All values below are calculated results, not measurements: volume per atom and formation energy of 9 crystals of space group P3_121, obtained with SevenNet-0 using SevenNet.

```
crystal,volume per atom (Å³),formation energy (eV/atom)
BAsO4,10.86,-1.67
SiO2,13.37,-2.84
AlPO4,13.77,-2.70
GeO2,14.32,-1.67
AlAsO4,14.50,-2.01
GaAsO4,14.60,-1.51
AlSbO4,16.21,-1.93
SnO2,17.67,-1.37
GeSe2,28.25,-0.22
```

Of all entries, GeSe2 has the largest volume per atom, at 28.25 Å³. BAsO4 has the smallest, at 10.86 Å³. In most cases, the crystal with the larger volume per atom also has the higher formation energy. The tendency breaks for AlAsO4 and BAsO4. Although the volume per atom of AlAsO4 (14.50 Å³) is larger than that of BAsO4 (10.86 Å³), the formation energy of AlAsO4 (-2.01 eV/atom) is lower than that of BAsO4 (-1.67 eV/atom). In the series BAsO4 10.86 Å³, AlAsO4 14.50 Å³, GaAsO4 14.60 Å³, only one element changes, down a group, and volume per atom increases each time.